The table below lists the effective electron mass, minimum direct gap and effective hole mass of 10 crystals that contain oxygen, calculated with MS2 in GPAW 26.7.0. The structures themselves were relaxed with PBEsol, not with the method used for the values. The mean atomic mass is not a calculated result. It follows directly from the formula.

| crystal | electron mass (mₑ) | minimum direct gap (eV) | mean atomic mass (u) | hole mass (mₑ) |
|---|---|---|---|---|
| SnO2 (rutile) | 0.19 | 1.401 | 50.2 | 1.434 |
| GeTeO4 (Cmmm) | 0.84 | 1.613 | 44.0 | 0.539 |
| HfSi2SnO8 (I-4m2) | 0.41 | 3.416 | 40.1 | 2.278 |
| Ge2N2O (Cmc2_1) | 0.31 | 3.262 | 37.9 | 1.406 |
| CaZn3O4 (P-43m) | 0.24 | 1.512 | 37.5 | 0.851 |
| MgZn3O4 (P-43m) | 0.21 | 1.345 | 35.6 | 0.623 |
| SnSiO4 (P-4m2) | 0.24 | 2.105 | 35.1 | 1.523 |
| Mg2ZnO3 (I4/mmm) | 0.29 | 3.655 | 27.0 | 0.826 |
| Al6TeO12 (R-3) | 0.52 | 3.891 | 25.3 | 1.115 |
| Si2N2O (Cmc2_1) | 0.45 | 5.430 | 20.0 | 2.384 |

Where the effective electron mass is larger, the minimum direct gap is usually larger too. Mg2ZnO3 and GeTeO4 break the rule: GeTeO4 has a larger effective electron mass (0.84 mₑ against 0.29 mₑ) and still a smaller minimum direct gap (1.613 eV against 3.655 eV). GeTeO4 has the largest effective electron mass, 0.84 mₑ, and SnO2 the smallest, 0.19 mₑ.